### Mean nearest-neighbour distance, maximum zone-centre phonon frequency without LO shift, net spin moment per atom and degree of spin polarisation near the Fermi level of crystals that contain cobalt

This table covers 7 crystals that contain cobalt. For each crystal it gives the mean nearest-neighbour distance, maximum zone-centre phonon frequency without LO shift, net spin moment per atom and degree of spin polarisation near the Fermi level. The values come from calculations with PBEsol in VASP 6.6.1.

```
crystal,mean nearest-neighbour distance (Å),"max. phonon at Γ, no LO shift (cm⁻¹)",net moment per atom (μB),degree of spin polarisation (%)
CoNiCu2 (P4mm),2.443,291.0,0.5,53.6
Mn2CoNi (P2/m),2.418,318.8,1.3,10.3
TiAlCoPt (Pmmm),2.594,372.3,0.2,30.6
CoAg (CsCl type),2.605,226.9,0.8,73.9
Co3Ni (P4/mmm),2.439,260.0,1.4,72.1
Al3CoNiRh (P4mm),2.486,396.8,0.1,12.0
AlCoCuRu (F-43m),2.505,337.8,0.4,41.8
```

The maximum zone-centre phonon frequency without LO shift and the degree of spin polarisation near the Fermi level tend to move in opposite directions. There may be exceptions. Compare TiAlCoPt with Mn2CoNi. TiAlCoPt has a maximum zone-centre phonon frequency without LO shift of 372.3 cm⁻¹, Mn2CoNi one of 318.8 cm⁻¹. Still, TiAlCoPt has a higher degree of spin polarisation near the Fermi level, with 30.6 % against 10.3 %. No crystal in the table has a degree of spin polarisation near the Fermi level above that of CoAg, which is 73.9 %. No crystal has one below that of Mn2CoNi, which is 10.3 %.